### Electron affinity and maximum atomic spin moment of films that contain manganese

Each row of the table is one of 10 films that contain manganese. The columns give the electron affinity and maximum atomic spin moment from PBEsol calculations. Quantum ESPRESSO 7.5 was used for all of them.

```
crystal         crystal structure    film  electron affinity (eV)  max. spin moment of an atom (μB)
Li2MnO2F(010)                  Cc  13.1 Å                    3.76                               3.0
CaMnO3(100)                  Pnma   5.3 Å                    4.30                               2.2
MnCdTe2(11-20)               P3m1   9.0 Å                    4.34                               4.3
MnCdSeS(11-20)                R3m   3.8 Å                    4.35                               4.0
MnTe(11-20)              wurtzite   4.4 Å                    4.36                               4.3
MnWO4(001)                   P2/c  10.0 Å                    4.41                               3.9
Mn2SeS(11-20)                P3m1   4.0 Å                    4.49                               4.1
MnHgSeS(11-20)               P3m1   6.2 Å                    4.65                               4.0
MnZnCl2F2(100)               Cmmm   6.8 Å                    5.05                               3.9
NbMnO4(100)                 I-4m2   3.9 Å                    5.40                               3.0
```

In this table, knowing the maximum atomic spin moment of a crystal tells us little about its electron affinity. The range of the electron affinity runs from 3.76 eV for Li2MnO2F(010) to 5.40 eV for NbMnO4(100).